# Calculated change in volume per atom and distance to the site's neighbours of point defects in crystals that contain nitrogen

The change in volume per atom and distance to the site's neighbours of 9 point defects in crystals that contain nitrogen appear in the table that follows. They come from calculations with SevenNet-l3i5, carried out in SevenNet 0.13.0.

| crystal | crystal structure | defect | change in volume (%) | mean distance to neighbours (Å) |
|---|---|---|---|---|
| BaHfN2 | P4/nmm | Si-doped, cell of 32 atoms | 5.72 | 2.5913 |
| Si4GeSnN8 | Pm | C-doped, cell of 28 atoms | 1.65 | 1.8070 |
| Nb3W2C2N3 | P3m1 | 25% B | 0.86 | 2.3138 |
| Hf4AlN3 | P6_3/mmc | 16.7% Si | −0.73 | 3.0556 |
| HfNbCN | R3m | B-doped, cell of 28 atoms | 0.98 | 2.3097 |
| BeSiN2 | I-42d | C-doped, cell of 32 atoms | 0.77 | 1.7799 |
| Ga3InN4 | P-43m | Eu-doped, cell of 32 atoms | 1.88 | 2.2802 |
| ZrTiN2 | P2/m | B-doped, cell of 32 atoms | 1.04 | 2.2649 |
| BN | I-4m2 | S-doped, −2% biaxial strain in the (001) plane, cell of 32 atoms | 2.48 | 1.8268 |

Knowing the distance to the site's neighbours of a crystal in this table tells us little about its change in volume per atom. At one end of the range of distances to the site's neighbours stands Hf4AlN3 with 16.7% Si, with 3.0556 Å. At the other end is C-doped BeSiN2, with 1.7799 Å. Taking the 3 crystals that contain hafnium on their own, we find a mean distance to the site's neighbours of 2.6522 Å. For the remainder the mean is 2.0454 Å.